## Calculated values of density, formation energy and volume per atom for crystals that contain magnesium

The table lists the density, formation energy and volume per atom of 7 crystals that contain magnesium, calculated with PET-OMAD-S in UPET. The values of mean atomic mass were taken from the formulas and were not part of the computed results.

| crystal | density (g/cm³) | mean atomic mass (u) | formation energy (eV/atom) | volume per atom (Å³) |
|---|---|---|---|---|
| MgSc2S4 (spinel) | 2.720 | 35 | −1.836 | 21.149 |
| MgAl2GeC (P3m1) | 3.532 | 33 | 0.124 | 15.320 |
| MgCd5Te3Se3 (P3m1) | 5.396 | 101 | −0.532 | 30.932 |
| MgAgPdSn (F-43m) | 8.511 | 89 | −0.421 | 17.428 |
| MgPtPb (Imma) | 11.608 | 142 | −0.382 | 20.340 |
| MgAlAg2 (Heusler) | 6.658 | 67 | −0.198 | 16.650 |
| MgAl (R-3m) | 2.250 | 26 | 0.044 | 18.925 |

A tendency was seen for the volume per atom to be smaller in crystals with a higher formation energy. For MgCd5Te3Se3 and MgSc2S4, the relation was reversed: MgCd5Te3Se3 had the higher formation energy (−0.532 eV/atom, compared with −1.836 eV/atom), yet its volume per atom (30.932 Å³) was larger than that of MgSc2S4 (21.149 Å³). With 0.124 eV/atom, MgAl2GeC showed the highest formation energy of all entries. At the other end, the formation energy of MgSc2S4 was −1.836 eV/atom. For the 3 crystals that contain aluminium, the formation energy averaged −0.010 eV/atom. The other crystals averaged −0.793 eV/atom. Calculations of this kind do not show whether all of these crystals can be made, and some of them exist only on paper.